**Mean nearest-neighbour distance, density and band gap of crystals of space group P4_2/mnm**

Take 7 crystals of space group P4_2/mnm. Their mean nearest-neighbour distance, density and band gap were worked out with PBE in SIESTA 5.4.2, and that is what the table shows. We didn't calculate the mean atomic mass. You can read it off the chemical formula.

| crystal | mean atomic mass (u) | mean nearest-neighbour distance (Å) | density (g/cm³) | band gap (eV) |
|---|---|---|---|---|
| Li2TiF6 | 20 | 1.92 | 2.930 | 4.41 |
| ZnF2 | 34 | 2.04 | 4.821 | 3.92 |
| SnO2 | 50 | 2.11 | 6.478 | 0.20 |
| SeO2 | 37 | 2.08 | 4.830 | 0.00 |
| PdF2 | 48 | 2.11 | 5.692 | 0.00 |
| Be | 9 | 2.15 | 1.893 | 0.00 |
| GeO2 | 35 | 1.92 | 5.786 | 0.56 |

If you sort by band gap, the mean nearest-neighbour distances tend to drop as you go, so a larger band gap mostly goes with a smaller mean nearest-neighbour distance. Compare SnO2 with SeO2. The band gap is larger for SnO2 (0.20 eV against 0.00 eV), but the mean nearest-neighbour distance of SnO2 is larger (2.11 Å against 2.08 Å).